Calculated net spin moments per atom of crystals that contain caesium

We report the net spin moments per atom of 10 crystals that contain caesium. The values were obtained from r2SCAN calculations in VASP 6.6.1. The crystal structures had been relaxed beforehand with a different method, PBE+U. The column for mean atomic mass is derived from the formula, not from the calculations.

| crystal | structure | mean atomic mass (u) | net moment per atom (μB) |
|---|---|---|---|
| CsFeSiO4 | Pna2_1 | 40.12 | 0.00 |
| CsCrW2O7 | P2_1 | 60.42 | 0.44 |
| Cs2RbMnF5 | P4/mbm | 55.69 | 0.56 |
| Cs2K2Co3O5 | P-1 | 50.07 | 0.00 |
| CsCoPtF6 | Imma | 55.66 | 0.30 |
| Cs2Mn3SiF12 | R-3m | 38.15 | 0.28 |
| Cs2Ni3SnF12 | R-3m | 43.81 | 0.11 |
| CsNiBF6 | Imma | 35.16 | 0.00 |
| CsSr2V3O10 | P4/mmm | 38.81 | 0.00 |
| CsNiAsO4 | Pna2_1 | 47.22 | 0.29 |

- A similar mean atomic mass does not guarantee a similar net spin moment per atom. Cs2Mn3SiF12 and CsSr2V3O10 have a mean atomic mass of 38.15 u and 38.81 u but a net spin moment per atom of 0.28 μB and 0.00 μB.
- There is a tendency for the net spin moment per atom to be larger where the mean atomic mass is higher.
- The tendency does not hold for Cs2K2Co3O5 and Cs2Mn3SiF12. Although Cs2K2Co3O5 has a higher mean atomic mass, 50.07 u compared with 38.15 u, its net spin moment per atom of 0.00 μB is smaller than the 0.28 μB of Cs2Mn3SiF12.